Calculations with MACE-MPA-0 in MACE gave the elastic constant C13, elastic constant C11, formation energy and elastic constant C12 shown here. The set covers 17 crystals that contain nitrogen.

```
crystal             C13 (GPa)  C11 (GPa)  formation energy (eV/atom)  C12 (GPa)
ScNi4N5 (P4/mmm)        92.15     117.43                       0.316      107.6
RuMoN2 (P4/mmm)        201.78     167.42                       0.306      306.2
MnFe3N (P4/mmm)        126.39     319.17                      −0.101      125.2
RbAlCuN2 (P-4m2)        23.43      98.51                      −0.179       29.9
Al4Ga4As3PN4 (R3m)      53.83     125.00                      −0.363       68.0
RbScCuN2 (P-4m2)        22.49      80.77                      −0.431       75.1
Zr3Sn3N8 (R3)           69.48     138.01                      −0.500       79.7
RbTiCuN2 (P-4m2)        24.45     139.69                      −0.528       68.3
TiVCN (P3m1)           158.96     514.70                      −0.988      159.5
HfV2CN2 (P3m1)         191.12     433.22                      −1.024      175.7
Hf2InN (P6_3/mmc)      119.54     238.80                      −1.037       81.3
HfTa2N3 (P-6)          161.94     375.20                      −1.194      236.4
YAlN2 (R-3m)            82.52     323.19                      −1.280      142.1
YSc2GaN4 (R-3m)         91.71     326.35                      −1.362      117.2
Hf5CrN6 (P4/mmm)       166.89     419.73                      −1.585      210.4
DyYN2 (P4/mmm)          82.75     320.53                      −1.756       76.2
Zr2HfN3 (P-3m1)        189.57     422.72                      −1.776      163.6
```

The elastic constant C11 is highest for TiVCN and lowest for RbScCuN2. The two values are 514.70 GPa and 80.77 GPa. In most cases, where the elastic constant C11 is higher, the elastic constant C13 is higher. Not all pairs follow the trend. TiVCN has a higher elastic constant C11 than RuMoN2 (514.70 GPa vs. 167.42 GPa). Its elastic constant C13 is lower, though: 158.96 GPa vs. 201.78 GPa.